This table covers 9 crystals of four elements. For each crystal it gives the formation energy and elastic constant C33. The values come from calculations with PET-OMat-S, run in UPET.

```
crystal              formation energy (eV/atom)  C33 (GPa)
ZnSi2GeP4 (I-4)                         -0.0722       50.8
CsZn4AsN2 (P4/mmm)                       0.0537       71.6
BeCu2GeTe4 (I-4)                        -0.1691       72.0
TiTlCuN2 (P-4m2)                        -0.3224       80.2
Ta2Ge2SnC (I-4m2)                        0.2455      108.5
MnCo2CuGe2 (P-3m1)                      -0.1180      212.1
Al4Ni3Cu2Ru (P3m1)                      -0.3009      268.3
Hf2CoPd3Si4 (P-4m2)                     -0.6930      283.8
TiNbAl2Pt4 (P4/mmm)                     -0.8081      305.0
```

In most cases, the crystal with the higher elastic constant C33 has the lower formation energy. Compare Ta2Ge2SnC with ZnSi2GeP4. The elastic constant C33 is higher for Ta2Ge2SnC (108.5 GPa against 50.8 GPa). The formation energy is higher for Ta2Ge2SnC (0.2455 eV/atom against -0.0722 eV/atom). This runs against the tendency.

The 4 crystals that contain germanium have a mean elastic constant C33 of 110.8 GPa. The remaining crystals have a mean of 201.8 GPa. The highest elastic constant C33 belongs to TiNbAl2Pt4. The lowest elastic constant C33 belongs to ZnSi2GeP4. Calculations of this kind do not show whether these crystals can be made. Some of them exist only on paper.